For 14 crystals of space group P-6m2, the bulk modulus and elastic constant C33 given here were calculated with PET-OMAD-S, using UPET 0.3.1.

```
crystal     bulk modulus (GPa)  C33 (GPa)
K2Be2BiAs                 33.1      45.19
Na2LiCuSe2                34.2      30.27
LuMg6Sc                   42.7      90.80
KIn6Ag4                   51.8      71.63
Ge2PbC                    67.8     149.73
SiGe                      75.3     161.49
Al4P2S3                   84.9     148.81
TiWSi2                   174.8     313.51
TaNb2P3                  182.3     371.89
Ta6AlSnC4                205.7     311.01
HfRuWC                   249.4     466.90
ZrTaNb2N4                281.0     490.58
Re6WMo                   313.9     455.01
TiNbIr6                  319.4     622.41
```

As a rule, though with some exceptions, the crystals with the higher bulk moduli also have the higher elastic constants C33. For Na2LiCuSe2 (bulk modulus 34.2 GPa, elastic constant C33 30.27 GPa) and K2Be2BiAs (bulk modulus 33.1 GPa, elastic constant C33 45.19 GPa), the tendency fails: the higher bulk modulus belongs to Na2LiCuSe2, yet its elastic constant C33 is lower. The elastic constant C33 ranges from 30.27 GPa for Na2LiCuSe2 to 622.41 GPa for TiNbIr6. Averaged over the 3 crystals that contain niobium, the elastic constant C33 is 494.96 GPa, compared with 204.03 GPa for the rest.